Here 15 films with (010) faces appear with their ionisation energy, surface energy and band gap, each computed with r2SCAN using GPAW.

\begin{tabular}{lrrrrr}
\hline
crystal & crystal structure & film & ionisation energy (eV) & surface energy (J/m²) & band gap (eV) \\
\hline
Y2Si2O7(010) & P2\_1/c & 5.4 Å & 6.39 & 1.23 & 4.30 \\
CaC2(010) & C2/c & 6.1 Å & 5.14 & 0.98 & 2.21 \\
Al2GaAs3(010) & Imm2 & 18.3 Å & 5.43 & 0.88 & 1.31 \\
CaF2(010) & Pmc2\_1 & 4.2 Å & 9.02 & 0.69 & 6.63 \\
GaAlSb2(010) & Pmc2\_1 & 22.5 Å & 4.81 & 0.57 & 0.81 \\
Sr3As4(010) & Fdd2 & 4.4 Å & 3.48 & 0.55 & 1.31 \\
GaIn2SbAs2(010) & Cm & 8.6 Å & 5.00 & 0.50 & 1.22 \\
GaIn2Sb3(010) & Imm2 & 20.3 Å & 4.63 & 0.48 & 0.47 \\
Ga2InAs3(010) & Cmc2\_1 & 3.5 Å & 5.45 & 0.48 & 2.02 \\
CuAgS(010) & Cmcm & 6.7 Å & 5.05 & 0.41 & 0.75 \\
BiSI(010) & Pnma & 6.2 Å & 5.81 & 0.39 & 1.77 \\
RbO(010) & Immm & 11.9 Å & 2.70 & 0.30 & 1.69 \\
ZnBeHgTe3(010) & Cm & 6.4 Å & 5.45 & 0.28 & 1.87 \\
Ag2S(010) & Cmcm & 13.9 Å & 6.08 & 0.27 & 1.67 \\
PbCl2(010) & Pnma & 6.7 Å & 7.57 & 0.21 & 3.20 \\
\hline
\end{tabular}

The band gap peaks at 6.63 eV for CaF2(010) and bottoms out at 0.47 eV for GaIn2Sb3(010). In most pairs of crystals, the one with the higher ionisation energy also has the larger band gap. Compare CuAgS(010) with RbO(010): CuAgS(010) has the higher ionisation energy (5.05 eV versus 2.70 eV) but the smaller band gap (0.75 eV versus 1.69 eV). The 3 crystals that contain antimony have a mean band gap of 0.83 eV, the others one of 2.39 eV.